### Calculated mean nearest-neighbour distance and surface energy for films with (110) faces

We ran MACE-MPA-0 calculations in MACE on 9 films with (110) faces, and what you see in the table are the resulting mean nearest-neighbour distance and surface energy.

```
crystal        crystal structure    film  mean nearest-neighbour distance (Å)  surface energy (J/m²)
ScAg(110)              CsCl type   7.2 Å                                2.939                   1.08
ZnPt(110)                 P4/mmm   6.1 Å                                2.661                   1.47
FePd(110)                 P4/mmm  11.5 Å                                2.650                   1.73
MoSiGe(110)                 I4mm  11.4 Å                                2.580                   1.53
Al2CoRu(110)             Heusler   4.2 Å                                2.530                   2.16
Ga3Sb2As(110)             Cmc2_1   8.3 Å                                2.529                   0.40
AlAs(110)            zinc blende   6.0 Å                                2.443                   0.65
FeNi(110)                 P4/nmm   3.5 Å                                2.398                   2.14
NbN(110)             zinc blende   8.4 Å                                1.997                   0.98
```

So here the surface energy doesn't follow the mean nearest-neighbour distance in any obvious way. If you look at Al2CoRu(110) and Ga3Sb2As(110), the mean nearest-neighbour distance is close, 2.530 Å versus 2.529 Å, but the surface energy is 2.16 J/m² versus 0.40 J/m², which is a clear difference. The mean nearest-neighbour distance spans from 1.997 Å for NbN(110) up to 2.939 Å for ScAg(110).